Calculated densities of states near the Fermi level of crystals that contain barium

Given below are densities of states near the Fermi level of 7 crystals that contain barium, as calculated with LDA using ABINIT 10.8.3. Prior to these calculations, all structures had been relaxed with PBEsol. The mean atomic mass is given by the chemical formula alone and was not calculated.

| crystal | mean atomic mass (u) | DOS within 0.2 eV of the Fermi level (states/eV per atom) |
|---|---|---|
| BaPbO3 (cubic perovskite) | 79 | 0.14 |
| BaSi2 (CdI2 type) | 64 | 0.36 |
| BaSi2 (P6/mmm) | 64 | 0.58 |
| BaMnPF (P4/nmm) | 61 | 0.63 |
| BaMoO3 (cubic perovskite) | 56 | 0.37 |
| BaSrRu2O6 (Fm-3m) | 52 | 0.79 |
| BaCrO3 (cubic perovskite) | 47 | 0.73 |

The highest density of states near the Fermi level is found for BaSrRu2O6 (0.79 states/eV per atom), the lowest for BaPbO3 (0.14 states/eV per atom). A higher density of states near the Fermi level mostly goes with a lower mean atomic mass here. Compare BaSi2 (P6/mmm) (density of states near the Fermi level 0.58 states/eV per atom, mean atomic mass 64 u) with BaMoO3 (density of states near the Fermi level 0.37 states/eV per atom, mean atomic mass 56 u). BaSi2 (P6/mmm) has the higher density of states near the Fermi level, yet the higher mean atomic mass.